**Calculated values for point defects in crystals that contain nitrogen, maximum atomic spin moment and maximum gap near the Fermi level**

For 6 point defects in crystals that contain nitrogen we calculated the maximum atomic spin moment and maximum gap near the Fermi level with PBE0@PBE, using GPAW 26.7.0. The results are collected in the table below. The structures used here were first relaxed with PBE. The tabulated values were then calculated on those fixed structures.

```
crystal,crystal structure,defect,max. spin moment of an atom (μB),max. gap near the Fermi level (eV)
GaAlN2,P3m1,"Ga vacancy, cell of 35 atoms",0.23,1.83
Si3N4,P31c,"N vacancy (site 1 of 4), cell of 27 atoms",0.21,1.93
Si5GeN8,I-4,"O-doped, cell of 28 atoms",0.22,1.94
Ge3N4,P31c,"N interstitial, cell of 29 atoms",0.18,2.85
AlN,wurtzite,"Al vacancy, cell of 35 atoms",0.22,2.97
AlB2N3,Cmc2_1,"N interstitial, cell of 49 atoms",0.24,3.05
```

The maximum atomic spin moment spans a range from 0.18 μB for the N interstitial in Ge3N4 up to 0.24 μB for the N interstitial in AlB2N3. Knowing the maximum gap near the Fermi level of a crystal in this set does not tell you much about its maximum atomic spin moment.